# Densities of crystals of space group R3

The table gives calculated densities for 15 crystals of space group R3. The calculations were done in MACE at the MACE-MPA-0 level. We did not need any calculation for the mean atomic mass, because it comes straight from the formula.

| crystal | mean atomic mass (u) | density (g/cm³) |
|---|---|---|
| HfNiBi2O6 | 75.11 | 9.16 |
| Ni4PtSi3 | 64.26 | 8.82 |
| LaRuBi2O6 | 75.39 | 8.15 |
| La2LuAlO6 | 57.58 | 6.82 |
| GdAlGa2O6 | 41.97 | 6.54 |
| Al3In3WO12 | 42.17 | 6.19 |
| BaSrScSbO6 | 48.77 | 5.82 |
| LuSc2AlO6 | 38.79 | 5.65 |
| ZrZn2SiO6 | 34.61 | 5.48 |
| SiGe7 | 67.06 | 5.25 |
| VAlNi2O6 | 29.13 | 5.01 |
| Y3Al4InO12 | 34.07 | 4.92 |
| Sc3InO6 | 34.57 | 4.66 |
| Sc3GaO6 | 30.06 | 4.35 |
| Sc3AlO6 | 25.78 | 3.87 |

Most of the time, the crystals whose mean atomic mass is higher are also the ones whose density is higher. SiGe7 and GdAlGa2O6 depart from this pattern. The mean atomic mass is higher for SiGe7 (67.06 u) than for GdAlGa2O6 (41.97 u), yet the density of SiGe7, at 5.25 g/cm³, is lower than the 6.54 g/cm³ found for GdAlGa2O6. Density is the mean atomic mass over the volume per atom. For SiGe7 the atoms are heavier than for GdAlGa2O6, but they also take up more room (21.2 Å³ against 10.7 Å³), and this is why SiGe7 ends up less dense. The highest density we found belongs to HfNiBi2O6, at 9.16 g/cm³. The lowest belongs to Sc3AlO6, at 3.87 g/cm³. The 3 crystals that contain nickel have a mean density of 7.66 g/cm³, compared with 5.64 g/cm³ for the others.